Listed here are the band gaps of 11 crystals of space group R-3m, as obtained from r2SCAN calculations run in GPAW 26.7.0. All structures come from a preceding relaxation carried out with r2SCAN+D3(BJ). One column, the mean atomic mass, comes from the formula rather than from the calculations.

```
crystal,band gap (eV),mean atomic mass (u)
O,2.279,16.00
S,0.000,32.06
SnS2,1.399,60.94
CdCl2,4.105,61.10
As,0.000,74.92
Se,0.000,78.97
TaS2,0.000,81.69
SnSe2,0.579,92.22
SnTe2,0.000,124.64
Bi2Se3,0.602,130.97
Bi2Te3,0.665,160.15
```

The series SnS2 1.399 eV, SnSe2 0.579 eV, SnTe2 0.000 eV replaces one element by the next heavier member of its group each time. The band gap drops with every replacement. For this set of crystals, the band gap and the mean atomic mass appear to vary independently of each other.